Calculated values of mean nearest-neighbour distance and layer spacing follow for 12 sheets that contain cadmium. Method: PET-MAD-S 1.6+D3(BJ). Program: UPET.

```
crystal                 form  mean nearest-neighbour distance (Å)  layer spacing (Å)
CdF2      parallel, F over F                                2.243              4.843
TiCdCl6             2 layers                                2.382              5.805
CdCl2               2 layers                                2.639              5.865
CdBiClO2            2 layers                                2.218              5.920
CdBr2               2 layers                                2.781              6.314
Cd2SbPS6            2 layers                                2.291              6.614
CdI2                4 layers                                2.993              6.859
CaCdI4              4 layers                                3.032              6.926
CdHgPCl             3 layers                                2.533              6.944
CdPb3O4             2 layers                                2.284              8.920
CdMoTeO6            2 layers                                1.863              9.020
AlInCdS4            2 layers                                2.369             12.464
```

The smallest mean nearest-neighbour distance is that of CdMoTeO6, 1.863 Å. The largest is that of CaCdI4, 3.032 Å. The layer spacing and the mean nearest-neighbour distance show no obvious connection here.